### Computed density and formation energy of crystals that contain cobalt

The table lists 9 crystals that contain cobalt with their density and formation energy, calculated with PBEsol in GPAW 26.7.0. Unlike the other columns, the mean atomic mass comes directly from the formula, not from the calculations.

```
crystal              density (g/cm³)  formation energy (eV/atom)  mean atomic mass (u)
VCoO4 (Cmmm)                    5.31                     -1.7371                  29.0
Ti2CoPtSi2 (P2_1/m)             8.25                     -0.9690                  67.7
Al3Co2Ir (P-3m1)                8.92                     -0.7018                  65.2
CoNi3Si2 (Pmc2_1)               7.60                     -0.5965                  48.5
CoNiIrSi6 (Imm2)                6.49                     -0.5385                  53.2
CoP (WC type)                   6.38                     -0.4383                  45.0
Ga12Co3Ir (Amm2)                7.90                     -0.3261                  75.4
Co3Pb2S2 (R-3m)                 9.66                     -0.2753                  93.6
CoRu2 (CdI2 type)              11.59                      0.1810                  87.0
```

A higher density tends to go with a higher mean atomic mass in this table. For Al3Co2Ir and Ga12Co3Ir, the density is 8.92 g/cm³ and 7.90 g/cm³, and the mean atomic mass is 65.2 u and 75.4 u. Here the crystal with the higher density has the lower mean atomic mass, against the tendency. The heavier atoms of Ga12Co3Ir do not make it denser than Al3Co2Ir, because they are spread over more space. Its volume per atom, 15.845 Å³, exceeds the 12.134 Å³ of Al3Co2Ir, and density is mass divided by volume per atom. CoRu2 has the highest density in the table, 11.59 g/cm³, and VCoO4 the lowest, 5.31 g/cm³.